### Films that contain oxygen: ionisation energy and surface energy

Here is a table of 11 films that contain oxygen with their ionisation energy and surface energy, all calculated with r2SCAN in VASP 6.6.1.

| crystal | crystal structure | film | ionisation energy (eV) | surface energy (J/m²) |
|---|---|---|---|---|
| LiTaO2(11-20) | P6_3/mmc | 5.8 Å | 3.0 | 2.381 |
| MgZn4O5(100) | C2/m | 13.0 Å | 4.8 | 2.271 |
| IrO2(110) | Pa-3 | 3.4 Å | 5.1 | 2.006 |
| KAg2AsO4(100) | I-42m | 14.7 Å | 5.4 | 0.383 |
| CdTiO3(10-11) | R-3 | 4.3 Å | 6.1 | 1.132 |
| LaAlO3(11-20) | R-3c | 8.0 Å | 6.4 | 1.494 |
| In2O3(100) | C2/m | 17.4 Å | 6.5 | 0.961 |
| SnO2(001) | Fd-3m | 4.5 Å | 6.6 | 1.020 |
| Al2O3(11-20) | R3m | 9.0 Å | 7.0 | 1.728 |
| Nb2O5(110) | C2/m | 3.7 Å | 7.1 | 0.656 |
| Zn2CuAs2O8(001) | P-1 | 18.8 Å | 7.7 | 0.378 |

The ionisation energy is highest for Zn2CuAs2O8(001), with 7.7 eV, and lowest for LiTaO2(11-20), with 3.0 eV. The ionisation energy and the surface energy broadly run in opposite directions here. A higher ionisation energy usually means a lower surface energy, though not in every case. Al2O3(11-20) goes against this. Its ionisation energy is higher than that of KAg2AsO4(100) (7.0 eV against 5.4 eV), yet its surface energy is higher (1.728 J/m² against 0.383 J/m²). Al2O3(11-20) and Nb2O5(110) have nearly the same ionisation energy (7.0 eV and 7.1 eV), but their surface energies differ clearly, at 1.728 J/m² and 0.656 J/m².